For 15 crystals of space group P4/mmm, volume per atom and density were calculated with PET-MAD-S 1.6 using UPET and are tabulated below.

\begin{tabular}{lrr}
\hline
crystal & volume per atom (Å³) & density (g/cm³) \\
\hline
SrCaS2 & 25.542 & 3.118 \\
CsScBrCl2 & 28.703 & 3.803 \\
CaLa & 38.943 & 3.816 \\
Sr6GeSN2 & 26.448 & 4.134 \\
NaSb & 25.724 & 4.672 \\
TlPbI2Cl & 44.087 & 5.279 \\
GaAlAs2 & 18.592 & 5.505 \\
SrNbSeO2 & 17.473 & 5.540 \\
Al4CuPt & 16.661 & 6.089 \\
La2AlGaO6 & 11.220 & 6.964 \\
CuSn & 18.383 & 8.232 \\
Ti2TaMo3 & 16.240 & 9.620 \\
TiTaCN & 10.391 & 10.181 \\
AlPd6Bi & 15.918 & 11.403 \\
AlCuPt2 & 13.863 & 14.395 \\
\hline
\end{tabular}

In most cases a crystal with a larger volume per atom has a lower density. TlPbI2Cl is an exception: its volume per atom is larger than that of SrCaS2 (44.087 Å³ against 25.542 Å³), yet its density is higher (5.279 g/cm³ against 3.118 g/cm³). TlPbI2Cl is denser than SrCaS2 even with more room per atom. The reason is the heavier atoms of TlPbI2Cl, with a mean mass of 140.17 u compared with 47.95 u. The density is highest for AlCuPt2 (14.395 g/cm³) and lowest for SrCaS2 (3.118 g/cm³).